For 12 point defects in crystals that contain molybdenum, density of states near the Fermi level and defect formation energy were calculated with PBEsol, using VASP.

| crystal | crystal structure | defect | DOS within 0.4 eV of the Fermi level (states/eV per atom) | defect formation energy (eV) |
|---|---|---|---|---|
| Al5CuWMo | P4/mmm | Cu-on-W antisite, cell of 32 atoms | 0.2 | 0.633 |
| Al5Mo | P6_322 | Mo vacancy, cell of 47 atoms | 0.2 | 1.647 |
| Zr3MoC4 | R-3m | Mo-on-Zr antisite (site 1 of 2), cell of 32 atoms | 0.3 | 1.945 |
| Zr3Hf2MoN6 | Amm2 | O interstitial, cell of 25 atoms | 0.3 | -0.724 |
| WMoSi4 | C2/m | Si vacancy (next to 2 Mo, 5 Si and 3 W), cell of 35 atoms | 0.3 | 3.048 |
| Ti2NbAl12Mo | Pmmm | Al-on-Ti antisite, cell of 32 atoms | 0.3 | 2.868 |
| Ta2W2MoN5 | P3m1 | Ta vacancy (site 1 of 2), cell of 39 atoms | 0.4 | 0.847 |
| TaAl7CuMo2 | Cm | Mo vacancy (next to 9 Al and 3 Cu), cell of 32 atoms | 0.4 | 0.884 |
| W2MoN3 | P-6m2 | W vacancy, +2% biaxial strain in the (0001) plane, cell of 23 atoms | 0.5 | -1.229 |
| Mo3Ge | Pm-3n | C interstitial, cell of 33 atoms | 0.5 | 4.084 |
| TaMoS4 | – | Ta vacancy, sheet, cell of 35 atoms | 0.5 | 7.357 |
| TiNb2Mo4 | Fmm2 | Nb-on-Ti antisite, cell of 28 atoms | 0.8 | -0.068 |

Here the density of states near the Fermi level says little about the defect formation energy. The defect formation energy is highest for the Ta vacancy in TaMoS4, at 7.357 eV, and lowest for the W vacancy in W2MoN3, at -1.229 eV. The defects are neutral. Their energies refer to atoms exchanged with the pure elements.